Computed values for crystals of space group Pm: lattice parameter b and band gap

This table gives 9 crystals of space group Pm and their lattice parameter b and band gap. All values come from MS2 calculations run in VASP 6.6.1. Not every crystal listed here is known to be possible to make. Calculations of this kind cannot decide this, and some of the crystals exist only on paper.

\begin{tabular}{lrr}
\hline
crystal & b (Å) & band gap (eV) \\
\hline
Si5SnN8 & 2.9804 & 3.3 \\
K2Y2S3O & 3.8806 & 2.7 \\
Rb2Y2S3O & 3.9037 & 2.6 \\
Cs2Y2S3O & 3.9251 & 2.3 \\
Al3GaAs2P2 & 3.9405 & 1.8 \\
Bi4Se4I3Br & 4.1671 & 1.7 \\
Al3GaSb2As2 & 4.1811 & 1.1 \\
Zr4CoNi3Si4 & 3.7808 & 0.0 \\
Pd2Pt2Si3Ge & 3.5686 & 0.0 \\
\hline
\end{tabular}

In this table, the band gap and the lattice parameter b show no clear relation.